**Table of Fermi velocity and density of states near the Fermi level for crystals of three elements**

For 19 crystals of three elements, the Fermi velocity and density of states near the Fermi level were computed with revPBE using Quantum ESPRESSO, and the results are collected in the following table. The crystal structures used here had previously been relaxed with PBE. No calculation is involved in the mean atomic mass, which is determined by the formula.

| crystal | mean Fermi velocity (×10⁵ m/s) | mean atomic mass (u) | DOS within 0.2 eV of the Fermi level (states/eV per atom) |
|---|---|---|---|
| CaFeO2 (P4/mmm) | 3.52 | 32 | 0.45 |
| TiNbC2 (R-3m) | 6.05 | 41 | 0.32 |
| NbCrC2 (R-3m) | 3.75 | 42 | 0.52 |
| ZrCrN2 (P-6m2) | 4.11 | 43 | 0.44 |
| VNiF (R3m) | 2.59 | 43 | 0.97 |
| AlCoNi (half-Heusler) | 1.79 | 48 | 1.54 |
| CdCuO2 (P4/mmm) | 3.44 | 52 | 0.59 |
| ZrMoN2 (P-6m2) | 4.45 | 54 | 0.43 |
| Co2NiRu (Pmm2) | 2.36 | 69 | 1.19 |
| Co2NiRh (Pmm2) | 2.83 | 70 | 0.97 |
| VFe2Sn (Heusler) | 1.50 | 70 | 1.06 |
| VNi2Sn (Heusler) | 2.19 | 72 | 1.08 |
| VCo2Sn (Heusler) | 1.59 | 72 | 0.97 |
| FePbO2 (P4/mmm) | 3.04 | 74 | 0.55 |
| ZrTaN2 (P-6m2) | 6.08 | 75 | 0.46 |
| NbWC2 (R-3m) | 6.96 | 75 | 0.43 |
| ZrWN2 (P-6m2) | 6.17 | 76 | 0.39 |
| WMoN2 (P-3m1) | 7.23 | 77 | 0.45 |
| Co2NiIr (Pmm2) | 2.74 | 92 | 1.02 |

The Fermi velocities roughly run against the densities of states near the Fermi level, with the lower Fermi velocities found mostly among the crystals of higher density of states near the Fermi level. Compare WMoN2 and TiNbC2: the density of states near the Fermi level is higher for WMoN2 (0.45 states/eV per atom against 0.32 states/eV per atom), whereas the Fermi velocity of WMoN2 is higher (7.23 ×10⁵ m/s against 6.05 ×10⁵ m/s). This does not follow the tendency.